### Crystals that contain tin compared by effective hole mass and volume per atom

Using VASP 6.6.1 at the LAK level, we computed the effective hole mass and volume per atom of 14 crystals that contain tin. The table collects these results. Mind that the mean atomic mass was not calculated in the same sense as the other columns: it is fixed by the chemical formula.

<table>
<tr><th>crystal</th><th>hole mass (mₑ)</th><th>mean atomic mass (u)</th><th>volume per atom (Å³)</th></tr>
<tr><td>HfSnS4 (Imma)</td><td>0.8</td><td>70.91</td><td>24.026</td></tr>
<tr><td>Li2WSnO6 (R3)</td><td>2.6</td><td>41.24</td><td>10.538</td></tr>
<tr><td>SnC7 (P-43m)</td><td>0.3</td><td>25.35</td><td>8.286</td></tr>
<tr><td>Cs4SnPb3Br12 (Im-3m)</td><td>0.2</td><td>111.54</td><td>42.206</td></tr>
<tr><td>KSnP (P6_3mc)</td><td>0.5</td><td>62.93</td><td>30.466</td></tr>
<tr><td>Ba2TiSnO6 (P4/mmm)</td><td>1.5</td><td>53.72</td><td>13.766</td></tr>
<tr><td>CsKSn2P2 (P3m1)</td><td>0.4</td><td>78.56</td><td>32.884</td></tr>
<tr><td>MgSnO2 (P2_1/m)</td><td>1.5</td><td>43.75</td><td>16.840</td></tr>
<tr><td>SnSiO4 (P-42_1m)</td><td>1.6</td><td>35.13</td><td>9.924</td></tr>
<tr><td>Si2Ge3Sn (Cc)</td><td>0.1</td><td>65.46</td><td>24.597</td></tr>
<tr><td>ZrGe2SnO6 (P4/mmm)</td><td>1.6</td><td>45.12</td><td>13.832</td></tr>
<tr><td>RbSn4P3O12 (F-43c)</td><td>2.4</td><td>42.26</td><td>18.189</td></tr>
<tr><td>K2SnBr6 (P4/mnc)</td><td>1.2</td><td>75.15</td><td>32.767</td></tr>
<tr><td>SnPbBi2Cl2O4 (Amm2)</td><td>2.1</td><td>87.88</td><td>20.151</td></tr>
</table>

Compare the volume per atom with the mean atomic mass: where one is larger, the other is usually higher too. Compare KSnP with SnPbBi2Cl2O4. Although KSnP has the larger volume per atom of the two (30.466 Å³ against 20.151 Å³), its mean atomic mass of 62.93 u is lower than the 87.88 u of SnPbBi2Cl2O4.